Each row gives one of 10 films that contain oxygen, with the minimum direct gap, ionisation energy and electron affinity calculated with PBE in Quantum ESPRESSO. All structures come from an earlier relaxation with PBEsol.

\begin{tabular}{lrrrrr}
\hline
crystal & crystal structure & film & minimum direct gap (eV) & ionisation energy (eV) & electron affinity (eV) \\
\hline
CdO(110) & zinc blende & 3.6 Å & 1.0 & 5.7 & 4.7 \\
GeSnO4(010) & Cmmm & 6.6 Å & 1.4 & 7.7 & 6.3 \\
SiO2(100) & P4\_32\_12 & 10.1 Å & 2.4 & 6.9 & 4.4 \\
AlCoO3(10-11) & R-3 & 7.9 Å & 0.3 & 5.8 & 5.6 \\
LaYO3(11-20) & P3m1 & 3.8 Å & 3.1 & 4.4 & 1.5 \\
LiAlO2(001) & P4\_12\_12 & 11.0 Å & 3.9 & 6.3 & 2.4 \\
ZrHfO4(010) & P2\_1/m & 6.9 Å & 4.4 & 6.8 & 2.4 \\
BaSeO3(010) & P2\_1/m & 8.5 Å & 3.6 & 6.0 & 2.4 \\
Nb2O5(010) & Pmmn & 12.9 Å & 2.3 & 5.8 & 4.5 \\
SnO2(0001) & P3\_121 & 10.4 Å & 1.9 & 7.3 & 5.5 \\
\hline
\end{tabular}

ZrHfO4(010) has the largest minimum direct gap in the table (4.4 eV). The smallest belongs to AlCoO3(10-11) (0.3 eV). The electron affinity mostly falls as the minimum direct gap rises across the table. LiAlO2(001) runs against this: its minimum direct gap is larger than that of LaYO3(11-20) (3.9 eV against 3.1 eV), yet its electron affinity is larger (2.4 eV against 1.5 eV).